A table of films with (100) faces that contain nickel with their maximum atomic spin moment and density of states near the Fermi level

The table below lists the maximum atomic spin moment and density of states near the Fermi level of 10 films with (100) faces that contain nickel, all calculated with PBEsol in GPAW.

| crystal | crystal structure | film | max. spin moment of an atom (μB) | DOS within 0.2 eV of the Fermi level (states/eV per atom) |
|---|---|---|---|---|
| Fe3Co2Ni(100) | Cmmm | 5.7 Å | 2.89 | 1.004 |
| NiPd(100) | C2/m | 4.3 Å | 0.93 | 1.693 |
| FeCoNi(100) | I4mm | 4.9 Å | 2.77 | 1.219 |
| Fe2CoNi(100) | I-4m2 | 6.9 Å | 2.82 | 1.092 |
| Fe5Ni2(100) | C2/m | 12.2 Å | 2.59 | 1.113 |
| CoNiCu(100) | C2/m | 18.3 Å | 1.74 | 1.040 |
| MnFeNi2(100) | I-4m2 | 3.5 Å | 3.71 | 1.218 |
| FeNi4(100) | C2/m | 3.6 Å | 2.79 | 1.594 |
| CoNi2Cu2Ir(100) | – | 12 Å, Ir at the surface | 1.69 | 1.013 |
| HfCo2Ni2W(100) | – | 8 Å, Co at the surface | 0.70 | 0.851 |

The maximum atomic spin moment ranges from 0.70 μB for HfCo2Ni2W(100) up to 3.71 μB for MnFeNi2(100). If we sort the crystals by density of states near the Fermi level, their maximum atomic spin moment follows no clear pattern.